### The surface energy and mean nearest-neighbour distance of films that contain magnesium as calculated

The table below lists the surface energy and mean nearest-neighbour distance of 10 films that contain magnesium, as I calculated them with PET-MAD-S 1.6 in UPET 0.3.1.

```
crystal          crystal structure    film  surface energy (J/m²)  mean nearest-neighbour distance (Å)
MgSiN2(11-20)                 R-3m   5.7 Å                   1.87                                1.832
MgGeO3(0001)                   R-3  13.9 Å                   1.13                                1.892
Mg4CdSe5(11-20)                R3m   4.3 Å                   0.43                                2.505
Mg2AsCl(11-20)                 R3m   6.5 Å                   0.36                                2.532
Mg6SiGeSn(100)                Imm2   9.2 Å                   0.82                                2.720
MgZn(001)                     C2/m  18.4 Å                   0.88                                2.732
MgAu(110)                CsCl type   9.3 Å                   0.98                                2.793
Mg2Sb3(11-20)                P-3m1   4.8 Å                   0.37                                2.814
CaLiMg2(110)                P4/mmm  10.2 Å                   0.57                                3.084
LuMg(11-20)                WC type   6.5 Å                   1.00                                3.199
```

No crystal here has a surface energy above that of MgSiN2(11-20) (1.87 J/m²) or below that of Mg2AsCl(11-20) (0.36 J/m²). Knowing the mean nearest-neighbour distance of a crystal in this table tells little about its surface energy.